Band gap, electron affinity and ionisation energy for a set of films with (0001) faces

Calculated with LDA in VASP, the band gap, electron affinity and ionisation energy of 10 films with (0001) faces are summarized in the following table. Each structure had been relaxed with PBE before the present calculations.

```
crystal        crystal structure                    film  band gap (eV)  electron affinity (eV)  ionisation energy (eV)
ZnSnO3(0001)                 R-3                  19.1 Å            1.5                     5.8                    7.26
LiTaO3(0001)                 R-3                  19.3 Å            4.4                     2.7                    7.06
Si3N4(0001)               P6_3/m                   4.4 Å            1.2                     4.9                    6.12
AlN(0001)               P6_3/mmc                  18.8 Å            3.1                     2.3                    5.40
In2S3(0001)                 R-3c                   8.9 Å            1.6                     5.4                    6.99
SiO2(0001)                     –   7 Å, O at the surface            3.4                     5.3                    8.72
AlGaO3(0001)                 R-3                  13.4 Å            3.5                     3.5                    6.94
Sn3N4(0001)               P6_3/m                   6.9 Å            0.2                     5.9                    6.12
Si2SO3(0001)                   –   7 Å, S at the surface            2.6                     4.6                    7.27
Si2SeO3(0001)                  –  7 Å, Se at the surface            2.2                     4.4                    6.59
```

At 5.9 eV, the electron affinity of Sn3N4(0001) is the largest in the table. That of AlN(0001), 2.3 eV, is the smallest. A larger electron affinity mostly goes together with a smaller band gap.

One departure from this trend involves SiO2(0001) and Si2SeO3(0001): although the electron affinity of SiO2(0001) is larger (5.3 eV versus 4.4 eV), its band gap, 3.4 eV, is larger than that of Si2SeO3(0001), 2.2 eV. For In2S3(0001) and SiO2(0001), the electron affinity is nearly identical (5.4 eV, 5.3 eV), while the band gap differs clearly (1.6 eV, 3.4 eV).